Table of computed maximum atomic spin moment and density of states near the Fermi level for crystals that contain copper

This table gives calculated values of the maximum atomic spin moment and density of states near the Fermi level for 14 crystals that contain copper. The calculations used LDA and were carried out in SIESTA 5.4.2. Prior to these calculations, the structures were relaxed with r2SCAN. The mean atomic mass given in the table is not a result of the calculations. It follows directly from the chemical formula.

| crystal | structure | max. spin moment of an atom (μB) | DOS within 0.2 eV of the Fermi level (states/eV per atom) | mean atomic mass (u) |
|---|---|---|---|---|
| Ti2Cu3 | I4/mmm | 0.0 | 1.1 | 57.3 |
| Ti3Al2Ni2Cu3 | Amm2 | 0.0 | 1.0 | 50.6 |
| TiCu2 | Cmcm | 0.6 | 1.0 | 58.3 |
| AlCoCu | half-Heusler | 0.0 | 0.9 | 49.8 |
| CoCu2Sn | Heusler | 0.8 | 0.9 | 76.2 |
| Al2Ni2Cu3Pt3 | Pm | 0.4 | 0.8 | 94.7 |
| CoCu8 | I4/mmm | 1.1 | 0.7 | 63.0 |
| VCu8 | I4/mmm | 1.9 | 0.7 | 62.1 |
| CoCu2PbSe4 | I-42m | 1.8 | 0.7 | 88.6 |
| ZnCuO2 | I4_1/amd | 0.0 | 0.7 | 40.2 |
| CoCu2SnSe4 | I-42m | 2.0 | 0.6 | 77.6 |
| Ti3Cu4 | I4/mmm | 0.3 | 0.6 | 56.8 |
| Al2Ni2Cu3Ag3 | Pm | 0.2 | 0.6 | 68.6 |
| Hf2ZnCuO6 | R3 | 0.6 | 0.4 | 58.2 |

The 4 crystals that contain aluminium have a mean maximum atomic spin moment of 0.2 μB, while the remaining crystals have a mean of 0.9 μB. The maximum atomic spin moment and the mean atomic mass vary largely in the same direction: a larger maximum atomic spin moment usually coincides with a higher mean atomic mass. One deviation concerns VCu8 and Al2Ni2Cu3Pt3. The maximum atomic spin moment is larger for VCu8, at 1.9 μB against 0.4 μB, but the mean atomic mass of VCu8, 62.1 u, is lower than that of Al2Ni2Cu3Pt3, 94.7 u.